## A comparison of band gap, electron affinity and energy above the bulk across sheets that contain chlorine

The band gap, electron affinity and energy above the bulk shown below were computed for 11 sheets that contain chlorine using LDA in CP2K 2026.2.

| crystal | form | band gap (eV) | electron affinity (eV) | energy above the bulk (J/m²) |
|---|---|---|---|---|
| ZnCdBr2Cl2 | 2 layers | 3.20 | 4.15 | 0.1 |
| CdCl2 | 2 layers | 3.55 | 4.56 | 0.1 |
| TiPbI3Cl3 | single layer | 1.22 | 5.22 | 0.1 |
| ZrNCl | single layer | 1.90 | 5.05 | 0.1 |
| MgCdCl4 | 2 layers | 4.00 | 4.20 | 0.2 |
| Mg2ZnCl6 | single layer | 5.20 | 3.16 | 0.2 |
| AlClO | single layer | 6.12 | 1.78 | 0.2 |
| MgCl2 | 2 layers | 5.39 | 3.20 | 0.2 |
| Bi2PICl2 | single layer | 1.07 | 4.18 | 0.3 |
| BiClO | 2 layers | 2.41 | 5.33 | 0.4 |
| CdBiClO2 | 2 layers | 2.95 | 4.20 | 0.9 |

Crystals with a larger band gap tend to have a smaller electron affinity. Among the departures from this tendency is CdCl2. Its band gap of 3.55 eV exceeds the 1.07 eV of Bi2PICl2, whereas its electron affinity (4.56 eV) is larger than the 4.18 eV found for Bi2PICl2. Likewise, MgCdCl4 has a larger band gap than ZnCdBr2Cl2 (4.00 eV and 3.20 eV, respectively), but the electron affinity of MgCdCl4 is larger: 4.20 eV, compared with 4.15 eV for ZnCdBr2Cl2.